Crystals that contain gallium: electronic permittivity and shear modulus

Below are 17 crystals that contain gallium with their electronic permittivity and shear modulus. All values are calculated: PBE, run in the unnamed code.

```
crystal        structure  electronic relative permittivity  shear modulus (GPa)
GaAlN2              R-3m                             6.506                  165
ScAlGaN3            C2/c                             7.934                  134
Sc4AlGaN6             C2                             9.245                  127
Sc3Ga2N5            C2/m                             9.710                  117
GaAlN2                Cm                             5.188                  111
AlGa5N6               Cm                             5.707                  106
GaN          zinc blende                             6.149                  103
Al2Ga3InN6         P-4m2                             6.022                   94
ScAlGa4N6             Cm                             5.942                   84
ScAlGa2N4             Pm                             5.896                   78
ScAlGa2N4          P-42m                             6.033                   75
ScGa2N3           P6_3mc                             6.443                   69
Y2Al2GaInN6           P1                             6.044                   59
Sc3Ga2InN6            R3                             6.777                   56
Sc3GaIn2N6            R3                             6.894                   52
GaP          zinc blende                            10.627                   51
YGaInN3               Cc                             6.717                   48
```

Of all entries, GaP has the highest electronic permittivity (10.627) and GaAlN2 (Cm) the lowest (5.188). The electronic permittivity and the shear modulus show no clear connection here. The electronic permittivity hardly differs between GaAlN2 (R-3m) (6.506) and ScGa2N3 (6.443). The shear modulus does: 165 GPa against 69 GPa.

Calculations of this kind do not show whether all of these crystals can be made. Some exist only on paper.